**Table of energy above the bulk, electron affinity and layer spacing for sheets that contain tin**

Listed below are 9 sheets that contain tin with their energy above the bulk, electron affinity and layer spacing, calculated in CP2K at the LDA level.

```
crystal	form	energy above the bulk (J/m²)	electron affinity (eV)	layer spacing (Å)
SnPbO2	2 layers	0.336	2.733	4.71
SnO	2 layers	0.495	3.948	4.69
SnSb2Te4	2 layers	0.305	4.525	13.59
SnSe2	3 layers	0.210	5.410	5.88
SnS2	4 layers	0.225	5.436	5.61
GeSnSe2S2	2 layers	0.193	5.733	5.85
TiSn4S10	2 layers	0.258	6.066	5.56
TiSn2S6	2 layers	0.237	6.109	5.57
SnF4	3 layers	0.522	7.814	3.73
```

The energy above the bulk is highest for SnF4, at 0.522 J/m², and lowest for GeSnSe2S2, at 0.193 J/m². Across the table, the energy above the bulk mostly decreases as the layer spacing increases.

Compared with SnS2, SnSb2Te4 has a larger layer spacing (13.59 Å against 5.61 Å) but an energy above the bulk that is higher (0.305 J/m² against 0.225 J/m²). This pair runs against the tendency. A mean energy above the bulk of 0.228 J/m² is found for the 4 crystals that contain sulfur, compared with 0.374 J/m² for the rest.